The table below covers 12 crystals of space group Pmc2_1. Its columns give the densities of states near the Fermi level. None of these values was measured. They come from LAK calculations in VASP 6.6.1. The structures used here come from an earlier relaxation with PBE. The mean atomic mass is listed for comparison. It is worked out from the formula alone.

```
crystal   DOS within 0.2 eV of the Fermi level (states/eV per atom)  mean atomic mass (u)
PdPtSi2                                                        0.23                    89
TiWSi2                                                         0.65                    72
Ni2SiGe                                                        0.29                    55
CoPtSiGe                                                       0.18                    89
ZrVSi2                                                         0.55                    50
NiPtGe2                                                        0.27                   100
GaNi2As                                                        0.34                    66
PdPtSiGe                                                       0.26                   101
NiPtSiGe                                                       0.25                    89
HfWSi2                                                         0.56                   105
Co2SiGe                                                        0.60                    55
ZrTiSi2                                                        0.26                    49
```

There is no clear link between the density of states near the Fermi level and the mean atomic mass here. The mean density of states near the Fermi level is 0.24 states/eV per atom for the 5 crystals that contain platinum. It is 0.46 states/eV per atom for all the others.